### Crystals that contain boron compared by density, formation energy and mean nearest-neighbour distance

Calculated with r2SCAN in VASP, the density, formation energy and mean nearest-neighbour distance of 11 crystals that contain boron are collected in the table below. The column for mean atomic mass follows from each formula and is not an output of the calculations.

| crystal | structure | density (g/cm³) | formation energy (eV/atom) | mean atomic mass (u) | mean nearest-neighbour distance (Å) |
|---|---|---|---|---|---|
| Ca3BBr3N2 | R32 | 3.0 | -1.9315 | 44.31 | 2.2202 |
| BNO4 | P3_121 | 3.3 | -0.6522 | 14.80 | 1.3964 |
| BaRh2B2 | I4/mmm | 6.9 | -0.5826 | 72.95 | 2.3737 |
| Mo5B6 | Cmmm | 8.3 | -0.4589 | 49.51 | 2.0480 |
| InBPN | P3m1 | 5.1 | -0.2565 | 42.65 | 1.8212 |
| NiPdB | P4/mbm | 9.5 | -0.1279 | 58.64 | 2.1169 |
| In3BN4 | P-43m | 6.8 | -0.0983 | 51.41 | 1.8378 |
| AlB2SbP2 | P3m1 | 3.8 | -0.0664 | 38.72 | 2.1288 |
| Al5BSb6 | P3m1 | 4.4 | -0.0448 | 73.02 | 2.5788 |
| Al2B3Sb5 | Imm2 | 5.2 | 0.2213 | 69.52 | 2.3590 |
| SiB4 | R-3m | 2.5 | 0.2765 | 14.27 | 1.8404 |

At the top of the mean nearest-neighbour distance range sits Al5BSb6 with 2.5788 Å. At the bottom is BNO4 with 1.3964 Å. As a general tendency, a higher mean atomic mass goes with a larger mean nearest-neighbour distance in this table. One exception: In3BN4 has the higher mean atomic mass (51.41 u against 38.72 u for AlB2SbP2), yet its mean nearest-neighbour distance (1.8378 Å) is smaller than that of AlB2SbP2 (2.1288 Å).

Whether every crystal listed here can actually be made is not something these calculations establish. Some of them exist only on paper.